Below are the longitudinal speed of sound, bulk modulus and Fermi velocity of 8 crystals that contain aluminium, all calculated with PBEsol in VASP.

```
crystal     structure  longitudinal speed of sound (km/s)  bulk modulus (GPa)  mean Fermi velocity (×10⁵ m/s)
ZrAlC2         P4/mmm                                8.16              198.23                           4.509
MnAl3      Cu3Au type                                7.29              119.17                           4.282
Al2Pt    antifluorite                                4.92              139.70                           9.981
YAlAs2         P4/mmm                                5.07               78.16                           5.907
Al2SbAs          Pmm2                                5.14               61.40                          10.412
AlWMo            I4mm                                5.59              214.95                           3.547
VAlC2            R-3m                                9.95              259.33                           5.249
NbAlC2           P3m1                                7.62              190.79                           3.997
```

- Broadly speaking, a crystal with a higher bulk modulus also has a higher longitudinal speed of sound, but the pattern is not strict.
- Al2Pt and Al2SbAs go the other way. The bulk modulus is 139.70 GPa for Al2Pt and 61.40 GPa for Al2SbAs, so higher for Al2Pt, but the longitudinal speed of sound of Al2Pt is lower, 4.92 km/s against 5.14 km/s.
- Taking the 3 crystals that contain carbon, the mean bulk modulus is 216.12 GPa, against 122.68 GPa for the rest.